**Crystals that contain beryllium: minimum direct gaps**

Using Quantum ESPRESSO 7.5 with LDA, we computed the minimum direct gaps of 6 crystals that contain beryllium. The table gives the values. The structures used here had been relaxed beforehand with r2SCAN. The mean atomic mass in the table was taken from the formula, not calculated.

| crystal | minimum direct gap (eV) | mean atomic mass (u) |
|---|---|---|
| BeO (wurtzite) | 7.7 | 13 |
| BeSiN2 (Pca2_1) | 4.5 | 16 |
| Zn2BeSe2S (Imm2) | 1.8 | 55 |
| La2BeSb2Te (P-6m2) | 0.8 | 110 |
| La2BeSb2Se (P-6m2) | 0.6 | 102 |
| La2BeSb2S (P-6m2) | 0.4 | 94 |

Crystals with a larger minimum direct gap mostly had a lower mean atomic mass, though not in every case. The trend did not hold for La2BeSb2Te and La2BeSb2S: La2BeSb2Te had the larger minimum direct gap (0.8 eV, against 0.4 eV for La2BeSb2S), but its mean atomic mass, 110 u, was higher than that of La2BeSb2S, 94 u. The minimum direct gap was largest for BeO (7.7 eV) and smallest for La2BeSb2S (0.4 eV). Along La2BeSb2S 0.4 eV, La2BeSb2Se 0.6 eV, La2BeSb2Te 0.8 eV, with one element stepping down its group, each step raised the minimum direct gap.